## Crystals of two elements compared by c-axis lattice thermal conductivity at 300 K and longitudinal speed of sound

We start from 6 crystals of two elements. For each of them the table gives the c-axis lattice thermal conductivity at 300 K and longitudinal speed of sound, calculated at the r2SCAN level with the unnamed code.

```
crystal	structure	c-axis lattice thermal conductivity at 300 K (W/(m K))	longitudinal speed of sound (km/s)
Si3N4	P6_3/m	320.14	11.6
AlP	wurtzite	91.33	8.2
ZnO	wurtzite	52.98	6.0
CdO	wurtzite	19.91	4.3
SiO2	P3_221	10.15	6.0
GeTe	R3m	1.99	3.3
```

The longitudinal speed of sound is highest for Si3N4, at 11.6 km/s, and lowest for GeTe, at 3.3 km/s. Crystals with a higher longitudinal speed of sound mostly have a higher c-axis lattice thermal conductivity at 300 K as well, although this is a tendency rather than a strict rule. Compare SiO2 with CdO. Although SiO2 has the higher longitudinal speed of sound of the two (6.0 km/s against 4.3 km/s), its c-axis lattice thermal conductivity at 300 K of 10.15 W/(m K) is lower than the 19.91 W/(m K) of CdO.